Computed effective electron mass and band gap of crystals of space group P-31m

Calculated effective electron mass and band gap for 6 crystals of space group P-31m are given in the table. The calculations used LDA as implemented in GPAW. Before these calculations, the structures were relaxed with a different method, PBEsol. The mean atomic mass is not a result of the calculations. It follows directly from the formula.

```
crystal	mean atomic mass (u)	electron mass (mₑ)	band gap (eV)
MgPb2Br6	102.0	0.33	2.0
MgSn2Br6	82.3	0.32	1.5
PbSb2O6	60.7	0.40	1.9
BaSb2O6	53.0	0.42	2.9
SnSb2O6	50.9	0.36	1.0
GeSb2O6	45.8	0.48	1.5
```

Of the crystals listed, GeSb2O6 has the largest effective electron mass, at 0.48 mₑ, while MgSn2Br6 has the smallest, at 0.32 mₑ. As a rule, though not without exceptions, a higher mean atomic mass goes together with a smaller effective electron mass in this table. Compare MgPb2Br6 with MgSn2Br6. The mean atomic mass is 102.0 u for MgPb2Br6 and 82.3 u for MgSn2Br6, so it is higher for MgPb2Br6, yet the effective electron mass of MgPb2Br6, 0.33 mₑ, is larger than the 0.32 mₑ of MgSn2Br6. For GeSb2O6 0.48 mₑ, SnSb2O6 0.36 mₑ, PbSb2O6 0.40 mₑ, with one element exchanged down the periodic table, the effective electron mass is not monotonic.